The table below lists the maximum gap near the Fermi level, distance to the site's neighbours and change in volume per atom of 11 point defects in crystals that contain sodium, calculated with PBEsol in Quantum ESPRESSO.

| crystal | crystal structure | defect | max. gap near the Fermi level (eV) | mean distance to neighbours (Å) | change in volume (%) |
|---|---|---|---|---|---|
| NaNbO3 | R3c | 12.5% Zn | 2.36 | 2.2611 | −2.2 |
| NaF | rock salt | Li-doped, cell of 32 atoms | 6.18 | 2.1976 | −2.1 |
| NaScO2 | R-3m | 7.69% Hf, +4.5% biaxial strain in the (0001) plane | 4.06 | 2.1317 | 0.2 |
| NaCrS2 | R-3m | P-doped, −3% biaxial strain in the (0001) plane, cell of 28 atoms | 0.28 | 2.3432 | 0.5 |
| Na2PdC2 | P-3m1 | 8.33% B, −1.2% biaxial strain in the (0001) plane | 0.44 | 1.3988 | 0.6 |
| KNaMg2F6 | P4/mmm | 8.33% O | 4.84 | 1.9959 | 1.0 |
| NaCoCl3 | Cmcm | Pb-doped, cell of 30 atoms | 0.49 | 2.9437 | 1.3 |
| NaInO2 | R-3m | 14.3% Pb | 1.85 | 2.5117 | 5.0 |
| Na2PHO4 | P2_1 | F-doped, cell of 32 atoms | 4.28 | 1.6667 | 5.6 |
| NaCaBO3 | C2/c | 5.56% Cl | 2.30 | 1.9499 | 10.0 |
| NaLi2F3 | P2_1/m | Pb-doped, cell of 24 atoms | 4.36 | 2.6778 | 22.1 |

The maximum gap near the Fermi level does not follow the distance to the site's neighbours in any clear way here.